Films with (101) faces and their mean nearest-neighbour distance and surface energy

We ran MACE-MPA-0 calculations in MACE 0.3.16 on 13 films with (101) faces, and what you see in the table are the resulting mean nearest-neighbour distance and surface energy.

| crystal | crystal structure | film | mean nearest-neighbour distance (Å) | surface energy (J/m²) |
|---|---|---|---|---|
| TiSb2(101) | I4/mcm | 8.8 Å | 2.808 | 0.798 |
| Zr2Ga(101) | I4/mcm | 8.4 Å | 2.798 | 1.623 |
| Zr2Si(101) | I4/mcm | 8.2 Å | 2.713 | 1.894 |
| NiIrSn4(101) | P4/mmm | 10.9 Å | 2.704 | 0.640 |
| TiMo5(101) | P4/mmm | 9.0 Å | 2.628 | 3.063 |
| Ta2Si(101) | I4/mcm | 3.9 Å | 2.605 | 2.442 |
| BaRu2P2(101) | I4/mmm | 11.4 Å | 2.518 | 1.283 |
| Ta2Be(101) | I4/mcm | 9.4 Å | 2.479 | 2.431 |
| Ni2Pd(101) | I4/mmm | 10.3 Å | 2.473 | 2.031 |
| CaFe2As2(101) | I4/mmm | 7.5 Å | 2.467 | 1.069 |
| Fe2B(101) | I4/mcm | 8.0 Å | 2.103 | 2.741 |
| CuO(101) | P4_2/mmc | 7.7 Å | 1.880 | 0.525 |
| GeO2(101) | rutile | 4.8 Å | 1.756 | 0.843 |

Among these crystals, TiMo5(101) has the highest surface energy, 3.063 J/m², while CuO(101) has the lowest, 0.525 J/m². Knowing the mean nearest-neighbour distance of a crystal in this table doesn't really tell you much about its surface energy. For BaRu2P2(101) and Ta2Be(101) the mean nearest-neighbour distance hardly differs (2.518 Å and 2.479 Å), while the surface energy clearly does (1.283 J/m² and 2.431 J/m²).